The table that follows gives calculated values of bulk modulus and Young's modulus for 9 crystals of space group Cm. All calculations were run in MACE with MACE-MPA-0.

| crystal | bulk modulus (GPa) | Young's modulus (GPa) |
|---|---|---|
| AlIn3O6 | 109.7 | 117.6 |
| Al2SbP | 70.4 | 85.9 |
| Ga3In3As2P4 | 65.2 | 79.4 |
| Mg2ZnCd2CuO6 | 103.3 | 78.1 |
| GaIn5As3N3 | 74.5 | 63.8 |
| Si8GePb3 | 61.0 | 63.4 |
| Zn3HgSe2S2 | 55.8 | 58.9 |
| GaInBSb3 | 54.1 | 55.0 |
| In6Te2C3S | 33.2 | 41.9 |

The table shows a general tendency for the bulk modulus to rise with the Young's modulus, even if individual crystals depart from it. The tendency is not without exceptions. Thus Al2SbP has a higher Young's modulus than Mg2ZnCd2CuO6 (85.9 GPa against 78.1 GPa), yet its bulk modulus is lower: 70.4 GPa compared with 103.3 GPa. The Young's modulus ranges from 41.9 GPa for In6Te2C3S to 117.6 GPa for AlIn3O6.